Calculated mean nearest-neighbour distance and formation energy of 10 crystals of space group Cmcm (r2SCAN+SOC, the unnamed code).

```
crystal  mean nearest-neighbour distance (Å)  formation energy (eV/atom)
BaAsF                                   2.60                       -2.60
ThAl2Pt                                 2.79                       -0.89
Al2Ru                                   2.57                       -0.69
TiV2C                                   2.22                       -0.47
NbV2C                                   2.25                       -0.45
ZrV2C                                   2.28                       -0.39
Ti2Nb                                   2.76                        0.09
Ti2Ta                                   2.77                        0.09
Ti2V                                    2.63                        0.11
Ti2W                                    2.61                        0.14
```

Across the table, mean nearest-neighbour distance and formation energy vary without a clear relation. The mean nearest-neighbour distance ranges from 2.22 Å for TiV2C to 2.79 Å for ThAl2Pt.